# Ionisation energy, electron affinity, surface energy and minimum direct gap for a set of films with (10-10) faces that contain nitrogen

For 7 films with (10-10) faces that contain nitrogen, the ionisation energy, electron affinity, surface energy and minimum direct gap given below were obtained from PBEsol calculations carried out in GPAW.

| crystal | crystal structure | film | ionisation energy (eV) | electron affinity (eV) | surface energy (J/m²) | minimum direct gap (eV) |
|---|---|---|---|---|---|---|
| Ca2HN(10-10) | P-3m1 | 6.0 Å | 3.56 | 1.596 | 0.5 | 2.0 |
| ZrCdN2(10-10) | R-3m | 3.8 Å | 4.53 | 4.342 | 1.5 | 0.3 |
| AlIn5N6(10-10) | P31m | 5.2 Å | 5.08 | 4.749 | 1.6 | 0.3 |
| ScInN2(10-10) | R-3m | 3.8 Å | 4.43 | 4.010 | 1.8 | 0.4 |
| BN(10-10) | wurtzite | 11.0 Å | 6.48 | 2.713 | 2.3 | 4.6 |
| ScAlN2(10-10) | R-3m | 3.5 Å | 4.37 | 2.743 | 2.4 | 1.9 |
| Sc2GaN3(10-10) | P-3m1 | 8.1 Å | 4.30 | 3.514 | 3.2 | 0.9 |

The surface energy shows no systematic dependence on the minimum direct gap for these crystals. With 3.2 J/m², Sc2GaN3(10-10) has the highest surface energy of all entries, whereas the surface energy of Ca2HN(10-10), 0.5 J/m², is the lowest. Among the entries, 3 crystals contain scandium. Their mean surface energy is 2.5 J/m², against 1.5 J/m² for the rest of the table.